Calculated band gap, formation energy and mean nearest-neighbour distance for 20 crystals that contain oxygen (PBEsol, VASP). The column of mean atomic mass was worked out from the formulae, not calculated. Band gaps from PBEsol are usually smaller than measured ones.

```
crystal         structure  band gap (eV)  mean atomic mass (u)  formation energy (eV/atom)  mean nearest-neighbour distance (Å)
GeC2O6               C222          4.284                  21.4                       -1.02                                1.421
MgO2                 R-3m          2.389                  18.8                       -1.74                                1.677
Ag3BO3                R32          0.000                  54.6                       -0.87                                1.716
LaScBe2O5              Cc          4.237                  31.3                       -3.16                                1.739
TiGeSn2O8             R3m          2.514                  40.5                       -1.80                                1.786
ZrSi3O8              C222          4.256                  25.3                       -2.79                                1.806
AlCo2CuO4            C2/m          0.000                  34.0                       -1.10                                1.875
MgZrCdGeO6             R3          3.062                  39.7                       -2.36                                1.970
AlInCO               P3m1          0.000                  42.5                       -0.44                                1.987
ZnIn2GeO6          P4/mmm          0.000                  46.4                       -1.07                                2.004
BaHfNiO4             I4mm          0.000                  62.6                       -2.42                                2.056
Sr2CaWO6           P2_1/c          3.119                  49.5                       -2.91                                2.078
SrRu2SnO6           Fm-3m          0.000                  50.4                       -1.41                                2.118
Sr2RuSnO6          P4/mbm          0.000                  49.1                       -2.11                                2.118
CaZrRuPbO6          F-43m          0.000                  53.6                       -2.18                                2.136
Ca4PdO6              R-3c          1.847                  33.0                       -2.43                                2.148
La2PtSnO6             R-3          0.000                  68.8                       -2.17                                2.151
CaRuPbBiO6          F-43m          0.000                  65.3                       -1.35                                2.161
BaSn3Pb2O9         P4/mmm          1.190                  70.1                       -1.75                                2.211
Ba2Sr2Zr3HfO12       P4mm          3.262                  54.7                       -3.41                                2.235
```

Ba2Sr2Zr3HfO12 has the largest mean nearest-neighbour distance, at 2.235 Å. GeC2O6 has the smallest, at 1.421 Å. Where the mean atomic mass is higher, the mean nearest-neighbour distance tends to be larger as well. Compare Ag3BO3 with Ca4PdO6: Ag3BO3 has the higher mean atomic mass (54.6 u against 33.0 u) but the smaller mean nearest-neighbour distance (1.716 Å against 2.148 Å). Ag3BO3 and CaZrRuPbO6 have nearly the same mean atomic mass (54.6 u and 53.6 u) but clearly different mean nearest-neighbour distances (1.716 Å and 2.136 Å).